The table lists 12 crystals of space group I4/mcm with their minimum optical phonon frequency, maximum zone-centre phonon frequency without LO shift and density of states near the Fermi level, calculated with PBEsol in the unnamed code.

```
crystal  min. optical phonon at Γ (cm⁻¹)  max. phonon at Γ, no LO shift (cm⁻¹)  DOS within 0.2 eV of the Fermi level (states/eV per atom)
Th2Tl                              49.53                                   136                                                       1.03
Al2Cu                             146.10                                   325                                                       0.34
In2Ni                              88.52                                   207                                                       0.45
Th2In                              61.47                                   169                                                       0.99
InAu2                              33.19                                   174                                                       0.29
CuAg2                              61.55                                   281                                                       0.32
V2Co                              163.37                                   395                                                       1.11
Th2Pd                              62.82                                   149                                                       1.11
Th2Ga                              54.44                                   165                                                       0.94
Zr2Rh                              89.92                                   207                                                       1.36
Ti2Ni                             137.93                                   300                                                       1.51
FeBi2                             −35.13                                   127                                                       0.94
```

A tendency is seen for the maximum zone-centre phonon frequency without LO shift to be higher in crystals whose minimum optical phonon frequency is higher. Th2Pd and InAu2 run against this. Th2Pd has the higher minimum optical phonon frequency (62.82 cm⁻¹ against 33.19 cm⁻¹), but its maximum zone-centre phonon frequency without LO shift, 149 cm⁻¹, is lower than the 174 cm⁻¹ of InAu2. Where a phonon frequency is given as negative in the table, an imaginary frequency is meant, and the structure cannot be taken as stable in this form.